### Minimum direct gaps of crystals that contain oxygen from calculation

In a series of ABINIT calculations with PBE, the minimum direct gaps were determined for 9 crystals that contain oxygen, and the table summarizes the outcome. No calculation was needed for the mean atomic mass, which is obtained directly from the chemical formula.

| crystal | structure | mean atomic mass (u) | minimum direct gap (eV) |
|---|---|---|---|
| K3AuO | Pm-3m | 66.05 | 0.619 |
| MgZnIn4O8 | F-43m | 48.35 | 1.506 |
| ZnGeO2 | Pmn2_1 | 42.50 | 2.010 |
| ZrHfTi2O8 | C222 | 41.12 | 2.246 |
| ZnGa2O4 | spinel | 38.40 | 2.509 |
| Li2HfMoO6 | R3 | 38.43 | 2.625 |
| MgZnGa4O8 | F-43m | 35.47 | 2.805 |
| Li2WSnO6 | R3 | 41.24 | 2.874 |
| MgZnAl4O8 | F-43m | 23.26 | 4.369 |

A general tendency emerges from the data, in that a smaller minimum direct gap is usually found in crystals with a higher mean atomic mass. One pair that departs from this trend is Li2WSnO6 and ZnGa2O4. Although the mean atomic mass of Li2WSnO6 is higher (41.24 u compared with 38.40 u), its minimum direct gap of 2.874 eV is larger than the 2.509 eV found for ZnGa2O4. Along the series MgZnAl4O8 4.369 eV, MgZnGa4O8 2.805 eV, MgZnIn4O8 1.506 eV, in which a single element is replaced by the next heavier member of its group, the minimum direct gap falls at every step.